Numerical results for films with (100) faces: mean nearest-neighbour distance, electron affinity, minimum direct gap and surface energy

For 10 films with (100) faces, the mean nearest-neighbour distance, electron affinity, minimum direct gap and surface energy were calculated with r2SCAN, using VASP, and are listed below.

<table>
<tr><th>crystal</th><th>crystal structure</th><th>film</th><th>mean nearest-neighbour distance (Å)</th><th>electron affinity (eV)</th><th>minimum direct gap (eV)</th><th>surface energy (J/m²)</th></tr>
<tr><td>SnPb2Te2Se(100)</td><td>Imm2</td><td>4.4 Å</td><td>2.883</td><td>3.5</td><td>1.14</td><td>0.198</td></tr>
<tr><td>RbAuI3(100)</td><td>C2/m</td><td>11.7 Å</td><td>2.850</td><td>4.5</td><td>0.99</td><td>0.127</td></tr>
<tr><td>Mg5Te3Se2(100)</td><td>C2/m</td><td>4.6 Å</td><td>2.706</td><td>3.6</td><td>2.25</td><td>0.315</td></tr>
<tr><td>NaCuSe(100)</td><td>P4/nmm</td><td>8.1 Å</td><td>2.542</td><td>2.8</td><td>0.69</td><td>0.455</td></tr>
<tr><td>Al2InP3(100)</td><td>Imm2</td><td>7.9 Å</td><td>2.365</td><td>4.1</td><td>2.05</td><td>0.906</td></tr>
<tr><td>LaCuSeO(100)</td><td>P4/nmm</td><td>4.0 Å</td><td>2.341</td><td>2.6</td><td>1.41</td><td>0.730</td></tr>
<tr><td>ScIn2N3(100)</td><td>Cmc2_1</td><td>16.0 Å</td><td>2.105</td><td>4.1</td><td>1.68</td><td>1.535</td></tr>
<tr><td>SnO2(100)</td><td>rutile</td><td>7.3 Å</td><td>2.025</td><td>6.2</td><td>2.32</td><td>1.475</td></tr>
<tr><td>Ta2ZnO6(100)</td><td>P4_2/mnm</td><td>9.5 Å</td><td>1.908</td><td>4.3</td><td>3.83</td><td>1.107</td></tr>
<tr><td>CaSO4(100)</td><td>Cmcm</td><td>7.0 Å</td><td>1.619</td><td>1.4</td><td>6.55</td><td>0.340</td></tr>
</table>

The minimum direct gap ranges from 0.69 eV for NaCuSe(100) to 6.55 eV for CaSO4(100). In most cases, a larger mean nearest-neighbour distance goes with a smaller minimum direct gap. The tendency does not hold for Mg5Te3Se2(100) compared with LaCuSeO(100). Although the mean nearest-neighbour distance of Mg5Te3Se2(100) is larger, at 2.706 Å against 2.341 Å, its minimum direct gap of 2.25 eV is larger than the 1.41 eV of LaCuSeO(100). Splitting the table gives 4 crystals that contain oxygen, with a mean minimum direct gap of 3.53 eV. The other crystals average 1.47 eV.